**Computed elastic constant C12 and Young's modulus for elemental crystals**

Listed below are 10 elemental crystals with their elastic constant C12 and Young's modulus, all calculated with PBE+rVV10L using VASP.

```
crystal,structure,C12 (GPa),Young's modulus (GPa)
As,Pm-3m,30.94,101.4
Rh,fcc,189.87,403.7
Ag,fcc,90.93,84.2
Ta,bcc,164.72,183.1
Pt,fcc,231.33,164.3
Cu,fcc,129.23,143.0
Ni,fcc,166.05,253.7
Fe,fcc,151.11,359.9
Pd,fcc,163.02,131.6
Ge,Pm-3m,30.17,64.0
```

The Young's modulus ranges from 64.0 GPa for Ge to 403.7 GPa for Rh. Most crystals with a higher Young's modulus also show a higher elastic constant C12. The tendency does not hold for Fe and Pt. Although Fe has a higher Young's modulus, 359.9 GPa against 164.3 GPa, its elastic constant C12 of 151.11 GPa is lower than the 231.33 GPa of Pt.